Crystals of three elements: Fermi velocity and density of states near the Fermi level

8 crystals of three elements listed. Their Fermi velocity and density of states near the Fermi level were calculated with PBEsol, run in FLEUR MaX-R8.1. Crystal structures: relaxed with PBE first. The values here were calculated on those. The mean atomic mass column comes from the formula, not from the calculations.

\begin{tabular}{lrrr}
\hline
crystal & mean atomic mass (u) & mean Fermi velocity (×10⁵ m/s) & DOS within 0.2 eV of the Fermi level (states/eV per atom) \\
\hline
MnFeNi2 (P4/mmm) & 57.0 & 3.51 & 0.80 \\
MnFeCo2 (P4/mmm) & 57.2 & 2.83 & 0.59 \\
ZnHgS2 (R-3m) & 82.5 & 4.23 & 0.31 \\
Ca2ZnPt (Amm2) & 85.2 & 4.88 & 0.56 \\
NiAgRu (Fmm2) & 89.2 & 2.44 & 1.54 \\
TaVGe2 (R-3m) & 94.3 & 2.37 & 1.05 \\
Zn2AgAu (Heusler) & 108.9 & 14.03 & 0.25 \\
LiCeBi (half-Heusler) & 118.7 & 0.94 & 3.07 \\
\hline
\end{tabular}

The Fermi velocity of Zn2AgAu is the highest here, 14.03 ×10⁵ m/s. That of LiCeBi is the lowest, 0.94 ×10⁵ m/s. Most crystals here follow one pattern. The higher the Fermi velocity, the lower the density of states near the Fermi level. A few break it. Compare MnFeNi2 and MnFeCo2. MnFeNi2 has the higher Fermi velocity, 3.51 ×10⁵ m/s against 2.83 ×10⁵ m/s. But its density of states near the Fermi level is higher, 0.80 states/eV per atom against 0.59 states/eV per atom.